Formation energy, density and volume per atom of crystals that contain calcium

For 9 crystals that contain calcium I computed formation energy, density and volume per atom at the PBEsol level in GPAW. The table gives the values. The mean atomic mass is given by the formula and was not part of the calculations.

```
crystal              formation energy (eV/atom)  density (g/cm³)  volume per atom (Å³)  mean atomic mass (u)
CaHF (half-Heusler)                      -2.247             2.54                 13.11                    20
Ca3WO6 (R-3)                             -2.891             4.83                 13.75                    40
BaCaZrHfO6 (Pmmm)                        -3.307             6.40                 14.09                    54
CaC2 (I4/mmm)                             0.072             2.31                 15.39                    21
Na4CaCS (P-6m2)                           0.043             1.95                 21.46                    25
BaCaMg4P4 (P2/m)                         -0.944             2.88                 23.01                    40
Ca3SeC (Pm-3m)                           -0.569             3.00                 23.40                    42
Ca2Y2P2C (P-6m2)                         -0.640             3.28                 24.03                    47
Ca2InSb (Amm2)                           -0.710             4.51                 29.16                    79
```

I find the highest density for BaCaZrHfO6 (6.40 g/cm³) and the lowest for Na4CaCS (1.95 g/cm³). In most cases I see a higher mean atomic mass go along with a higher density.

This does not hold for CaHF and Na4CaCS. Although CaHF has the higher density (2.54 g/cm³ against 1.95 g/cm³), its mean atomic mass of 20 u is lower than that of Na4CaCS, 25 u. Na4CaCS has the heavier atoms but is less dense than CaHF. The reason is the volume: each atom of Na4CaCS takes up 21.46 Å³, against 13.11 Å³ in CaHF, and density is mean atomic mass divided by volume per atom. Likewise, Ca3WO6 does not follow the tendency when compared with Ca2Y2P2C. With 4.83 g/cm³ it has the higher density (against 3.28 g/cm³ for Ca2Y2P2C), while its mean atomic mass is lower than that of Ca2Y2P2C, at 40 u versus 47 u. The volume per atom of Ca2Y2P2C is 24.03 Å³, that of Ca3WO6 is 13.75 Å³. Because density is mean atomic mass divided by this volume, the roomier packing of Ca2Y2P2C makes it the less dense crystal, even though its atoms are heavier.